Crystals of two elements and their band gaps

For 12 crystals of two elements, the band gaps were calculated with r2SCAN50. The calculations were run in the unnamed plane-wave code, and the results are collected in the table below. Mean atomic masses are taken from the formula of each crystal.

```
crystal,band gap (eV),mean atomic mass (u)
NaCl (rock salt),9.57,29.22
CaS (rock salt),5.99,36.07
ZnS (zinc blende),6.07,48.72
KBr (rock salt),8.25,59.50
CrBr2 (C2/m),7.42,70.60
ZnSe (zinc blende),5.07,72.18
GaAs (zinc blende),4.04,72.32
MgI2 (CdI2 type),7.06,92.70
InAs (zinc blende),2.68,94.87
GaSb (zinc blende),3.15,95.74
PbS (rock salt),2.66,119.63
TlCl (CsCl type),5.12,119.91
```

The band gap ranges from 2.66 eV for PbS to 9.57 eV for NaCl. The table shows a tendency for the band gap to decrease as the mean atomic mass increases. The tendency does not hold for CrBr2 and CaS: CrBr2 has the higher mean atomic mass, 70.60 u against 36.07 u, but a larger band gap, 7.42 eV against 5.99 eV.